## Calculated maximum zone-centre phonon frequency without LO shift, Poisson's ratio and Debye temperature of crystals that contain aluminium

Collected here are the maximum zone-centre phonon frequency without LO shift, Poisson's ratio and Debye temperature of 11 crystals that contain aluminium. None of the values is taken from experiment, since each was obtained in a PBEsol calculation with VASP.

```json
[
  {"crystal": "Al2Cd", "structure": "Immm", "max. phonon at Γ, no LO shift (cm⁻¹)": 245.06, "Poisson's ratio": 0.40, "elastic Debye temperature (K)": 222.7},
  {"crystal": "YAlAg2", "structure": "Heusler", "max. phonon at Γ, no LO shift (cm⁻¹)": 202.06, "Poisson's ratio": 0.40, "elastic Debye temperature (K)": 214.3},
  {"crystal": "Al3Pt", "structure": "Pm-3n", "max. phonon at Γ, no LO shift (cm⁻¹)": 532.50, "Poisson's ratio": 0.34, "elastic Debye temperature (K)": 343.0},
  {"crystal": "MgAlInO4", "structure": "R3m", "max. phonon at Γ, no LO shift (cm⁻¹)": 704.44, "Poisson's ratio": 0.32, "elastic Debye temperature (K)": 554.1},
  {"crystal": "AlIn2P3", "structure": "Imm2", "max. phonon at Γ, no LO shift (cm⁻¹)": 418.24, "Poisson's ratio": 0.29, "elastic Debye temperature (K)": 344.7},
  {"crystal": "InAlSb2", "structure": "P3m1", "max. phonon at Γ, no LO shift (cm⁻¹)": 304.62, "Poisson's ratio": 0.28, "elastic Debye temperature (K)": 229.1},
  {"crystal": "ScAlAs2", "structure": "P4/mmm", "max. phonon at Γ, no LO shift (cm⁻¹)": 268.17, "Poisson's ratio": 0.28, "elastic Debye temperature (K)": 376.6},
  {"crystal": "Al3As2P", "structure": "Cmc2_1", "max. phonon at Γ, no LO shift (cm⁻¹)": 419.98, "Poisson's ratio": 0.28, "elastic Debye temperature (K)": 412.3},
  {"crystal": "Nb2Al3Pt", "structure": "P6_3/mmc", "max. phonon at Γ, no LO shift (cm⁻¹)": 534.88, "Poisson's ratio": 0.25, "elastic Debye temperature (K)": 481.6},
  {"crystal": "Na2AlGaO4", "structure": "C2/m", "max. phonon at Γ, no LO shift (cm⁻¹)": 583.00, "Poisson's ratio": 0.23, "elastic Debye temperature (K)": 687.0},
  {"crystal": "Li3Al2GaO6", "structure": "C2/m", "max. phonon at Γ, no LO shift (cm⁻¹)": 704.99, "Poisson's ratio": 0.22, "elastic Debye temperature (K)": 803.9}
]
```

Of all the crystals listed, Li3Al2GaO6 shows the highest maximum zone-centre phonon frequency without LO shift (704.99 cm⁻¹) and YAlAg2 the lowest (202.06 cm⁻¹). As a rule, though not without exceptions, the crystals with a higher Debye temperature are also those with a higher maximum zone-centre phonon frequency without LO shift. An exception to the trend appears when ScAlAs2 is compared with Al3Pt. The Debye temperature of ScAlAs2, 376.6 K, is higher than that of Al3Pt, 343.0 K, and still its maximum zone-centre phonon frequency without LO shift is lower, 268.17 cm⁻¹ against 532.50 cm⁻¹.